Table of shear modulus, Fermi velocity and longitudinal speed of sound for crystals with the Heusler structure

Calculated shear modulus, Fermi velocity and longitudinal speed of sound of 15 crystals with the Heusler structure. Method PBE, program GPAW 26.7.0.

| crystal | shear modulus (GPa) | mean Fermi velocity (×10⁵ m/s) | longitudinal speed of sound (km/s) |
|---|---|---|---|
| LiMg2Hg | 27.2 | 11.2 | 3.823 |
| LiMgPd2 | 34.2 | 10.7 | 4.378 |
| LiGa2Ni | 46.1 | 9.1 | 4.831 |
| LiIn2Ir | 39.3 | 8.7 | 3.922 |
| Li2LaPb | 24.7 | 5.7 | 3.322 |
| ZrCu2Hg | 48.3 | 5.5 | 4.205 |
| Al2CoCu | 63.0 | 5.4 | 6.303 |
| TaV2W | 56.5 | 4.6 | 4.778 |
| Al2CoRu | 110.8 | 4.6 | 6.955 |
| ZrCu2Ag | 35.9 | 4.0 | 4.473 |
| Li2LaIn | 26.9 | 3.6 | 3.915 |
| LiCrRu2 | 74.5 | 3.4 | 5.936 |
| Li2LaCd | 8.9 | 2.6 | 3.063 |
| AlRu2Mo | 85.5 | 2.4 | 6.145 |
| CoRu2Sn | 67.5 | 2.1 | 5.187 |

Longitudinal speed of sound is highest for Al2CoRu (6.955 km/s) and lowest for Li2LaCd (3.063 km/s). Where shear modulus is higher, longitudinal speed of sound is mostly higher as well.

An exception is LiIn2Ir: its shear modulus is higher than that of LiMgPd2 (39.3 GPa against 34.2 GPa), yet its longitudinal speed of sound is lower (3.922 km/s against 4.378 km/s). Crystals that contain aluminium (3 of them) average 6.468 km/s in longitudinal speed of sound, against 4.319 km/s for the others.